## Densities of states near the Fermi level for crystals of space group P4/mmm

Using PBE as implemented in Elk, the densities of states near the Fermi level were calculated for 14 crystals of space group P4/mmm. The results are shown below. The structures were not relaxed with the same method: that step was done earlier with PBEsol. The mean atomic mass is taken from the formula, not computed in the calculations.

| crystal | DOS within 0.2 eV of the Fermi level (states/eV per atom) | mean atomic mass (u) |
|---|---|---|
| Ti2AuPt | 1.236 | 121.9 |
| NbRu2Mo | 1.092 | 97.7 |
| TaNbC2 | 0.336 | 74.5 |
| Al4CoRh | 0.435 | 45.0 |
| RbLiAu2 | 0.205 | 121.6 |
| NbRu | 1.159 | 97.0 |
| TaVC2 | 0.493 | 64.0 |
| HgPbTeS | 0.350 | 141.9 |
| TiAlRu2 | 0.599 | 69.2 |
| GaCuTe2 | 0.456 | 97.1 |
| TaAlCo2 | 0.689 | 81.4 |
| NiAgSi4 | 0.368 | 46.5 |
| Zn2TeS | 0.293 | 72.6 |
| Ti2ZnPd | 1.054 | 66.9 |

For this set, the density of states near the Fermi level and the mean atomic mass appear to be unrelated. Looking down the density of states near the Fermi level column, the largest value belongs to Ti2AuPt (1.236 states/eV per atom) and the smallest to RbLiAu2 (0.205 states/eV per atom).